Here 7 crystals of space group I-42d that contain phosphorus are listed with density, lattice parameter a and formation energy. These values were calculated in SevenNet with SevenNet-0. Unlike the other columns, the mean atomic mass follows directly from the formula.

```
crystal	density (g/cm³)	a (Å)	formation energy (eV/atom)	mean atomic mass (u)
CdGeP2	4.421	5.83	-0.1148	61.7
MgGeP2	2.915	5.77	-0.3257	39.7
CdSiP2	3.877	5.76	-0.2255	50.6
ZnGeP2	4.048	5.50	-0.2237	50.0
ZnSiP2	3.336	5.42	-0.3244	38.9
BeSnP2	3.927	5.40	-0.2567	47.4
B2PN	3.288	4.13	-0.3119	16.7
```

- At 5.83 Å, CdGeP2 has the largest lattice parameter a in the table. At the other end stands B2PN, with 4.13 Å.
- A higher mean atomic mass mostly goes with a larger lattice parameter a. This is a tendency, not a strict rule.
- The tendency fails for ZnGeP2 and MgGeP2. The mean atomic mass is 50.0 u for ZnGeP2 and 39.7 u for MgGeP2. The lattice parameter a is 5.50 Å for ZnGeP2 and 5.77 Å for MgGeP2, so that of ZnGeP2 is smaller.
- Split the table by whether the crystals contain germanium. The 3 that do have a mean lattice parameter a of 5.70 Å. The others have a mean of 5.18 Å.